Calculated minimum direct gaps of crystals of three elements

Below are minimum direct gaps for 15 crystals of three elements, as obtained from calculations with HSE06@PBE in GPAW 26.7.0. The geometries were taken from a previous relaxation with PBEsol. Mean atomic masses are derived from the formulas, not from the calculations.

| crystal | structure | minimum direct gap (eV) | mean atomic mass (u) |
|---|---|---|---|
| BiSbO4 | Cmmm | 2.932 | 66 |
| Sr2SnO4 | I4/mmm | 4.901 | 51 |
| AgBiO2 | C2/m | 3.011 | 87 |
| LaTaO4 | C2/m | 6.117 | 64 |
| NaInTe2 | I4/mcm | 1.420 | 98 |
| Pb3TeSe2 | P2_1/m | 0.728 | 151 |
| BaSnO2 | P2_1/c | 2.223 | 72 |
| NaAgF2 | R-3m | 3.611 | 42 |
| CaTa2O6 | P-31m | 6.076 | 55 |
| Al2GaF9 | P4/mmm | 8.741 | 25 |
| Mg5CdO6 | C2/m | 4.549 | 27 |
| La3ReO8 | Cmcm | 3.445 | 61 |
| NaSbTe2 | P3m1 | 0.678 | 100 |
| Mg2P2O7 | C2/m | 7.608 | 20 |
| K4SnS4 | P-43m | 3.021 | 45 |

A higher mean atomic mass mostly goes with a smaller minimum direct gap in this table. Compared with NaAgF2, LaTaO4 has a higher mean atomic mass (64 u against 42 u) but a larger minimum direct gap (6.117 eV against 3.611 eV), contrary to the tendency. Of all entries, Al2GaF9 shows the largest minimum direct gap (8.741 eV) and NaSbTe2 the smallest (0.678 eV). The 3 crystals that contain tellurium have a mean minimum direct gap of 0.942 eV. For the others the mean is 4.686 eV.